This entry records calculated c-axis product of resistivity and mean free path, mean nearest-neighbour distance and c-axis Drude plasma energy for 15 crystals of space group P3m1. All values were obtained with PBE as implemented in VASP.

```
crystal  c-axis product of resistivity and mean free path (×10⁻¹⁶ Ω m²)  mean nearest-neighbour distance (Å)  c-axis Drude plasma energy (eV)
NiRhRu2                                                           6.099                                2.588                             5.76
HfTiCN                                                            7.577                                2.238                             5.29
AlNiCu                                                            8.461                                2.490                             6.70
FeCo2Ni                                                           9.453                                2.470                             5.06
NbVCN                                                            10.036                                2.147                             4.36
CoPdPt                                                           10.194                                2.620                             5.36
TiCu                                                             11.566                                2.687                             3.74
AlCu                                                             15.030                                2.574                             5.83
CoNiSi                                                           18.115                                2.328                             2.59
AlNiRh                                                           18.146                                2.488                             3.54
In3CoCu                                                          25.895                                2.658                             3.18
Al3AsN2                                                          26.255                                1.997                             3.50
WSi2C3                                                           53.484                                1.930                             1.76
In3AsN2                                                          88.425                                2.264                             1.53
Ga3AsN2                                                          90.242                                2.051                             1.75
```

- Crystals with a higher c-axis Drude plasma energy tend to have a smaller c-axis product of resistivity and mean free path.
- The tendency does not hold for AlCu and FeCo2Ni. Although the c-axis Drude plasma energy of AlCu is higher (5.83 eV, compared with 5.06 eV), its c-axis product of resistivity and mean free path of 15.030 ×10⁻¹⁶ Ω m² is larger than the 9.453 ×10⁻¹⁶ Ω m² of FeCo2Ni.
- The same departure is seen for AlNiCu relative to NiRhRu2. Although AlNiCu has the higher c-axis Drude plasma energy (6.70 eV against 5.76 eV for NiRhRu2), its c-axis product of resistivity and mean free path, 8.461 ×10⁻¹⁶ Ω m², is larger than that of NiRhRu2, which is 6.099 ×10⁻¹⁶ Ω m².
- The c-axis Drude plasma energy ranges from 1.53 eV for In3AsN2 to 6.70 eV for AlNiCu.
- WSi2C3 and Ga3AsN2 have nearly the same c-axis Drude plasma energy (1.76 eV and 1.75 eV) but clearly different values of the c-axis product of resistivity and mean free path (53.484 ×10⁻¹⁶ Ω m² and 90.242 ×10⁻¹⁶ Ω m²).